For 6 films with (110) faces that contain tin, we calculate the electron affinity, minimum direct gap and ionisation energy with LDA, running the calculations in GPAW, and collect the results in the table below.

| crystal | crystal structure | film | electron affinity (eV) | minimum direct gap (eV) | ionisation energy (eV) |
|---|---|---|---|---|---|
| ZnSnP2(110) | I-42d | 3.9 Å | 4.487 | 1.4 | 5.530 |
| SnPb2TeSe2(110) | I4/mmm | 9.2 Å | 4.066 | 0.2 | 4.268 |
| ZrSnS4(110) | Imma | 5.1 Å | 5.298 | 0.9 | 6.161 |
| Sn(110) | diamond | 11.8 Å, H-capped | 4.225 | 0.4 | 4.572 |
| SnS2(110) | I-42d | 5.7 Å | 4.324 | 1.8 | 6.008 |
| ZnSnSb2(110) | I-42d | 4.4 Å | 4.524 | 0.8 | 4.964 |

The largest minimum direct gap belongs to SnS2(110) (1.8 eV) and the smallest to SnPb2TeSe2(110) (0.2 eV). Crystals with a larger minimum direct gap mostly have a higher ionisation energy as well. With a minimum direct gap of 1.4 eV, ZnSnP2(110) outranks ZrSnS4(110) at 0.9 eV. Its ionisation energy, however, comes out lower: 5.530 eV for ZnSnP2(110) against 6.161 eV for ZrSnS4(110).